Band gaps across crystals that contain sulfur

Here are 10 crystals that contain sulfur with their band gaps. These values come from PBEsol calculations run in GPAW 26.7.0 with local orbitals. Before these calculations, the structures had been relaxed with a different method, r2SCAN. The mean atomic mass isn't a calculated result. It follows directly from the chemical formula.

| crystal | structure | mean atomic mass (u) | band gap (eV) |
|---|---|---|---|
| Pb3Se2S | P-3m1 | 135.27 | 0.34 |
| In2CdS4 | Ama2 | 67.18 | 0.97 |
| ZrHfS4 | I-4m2 | 66.33 | 0.25 |
| Na3Y3Se5S | Cm | 63.55 | 1.83 |
| CsRbCu2S4 | Amm2 | 59.21 | 0.75 |
| NaInS2 | I-42d | 50.48 | 1.95 |
| GaAsS4 | I-4 | 45.48 | 1.70 |
| KNaH2SeS | Pm | 29.19 | 2.49 |
| MgS | P6_3mc | 28.18 | 3.22 |
| SO3 | R-3c | 20.01 | 1.77 |

The largest band gap in the table belongs to MgS (3.22 eV). The smallest belongs to ZrHfS4 (0.25 eV). There is a general tendency for the mean atomic mass to be lower when the band gap is larger, but it is a tendency, not a strict rule. Na3Y3Se5S and GaAsS4 go against the trend. The band gap is larger for Na3Y3Se5S (1.83 eV versus 1.70 eV), but the mean atomic mass of Na3Y3Se5S (63.55 u) is higher than that of GaAsS4 (45.48 u).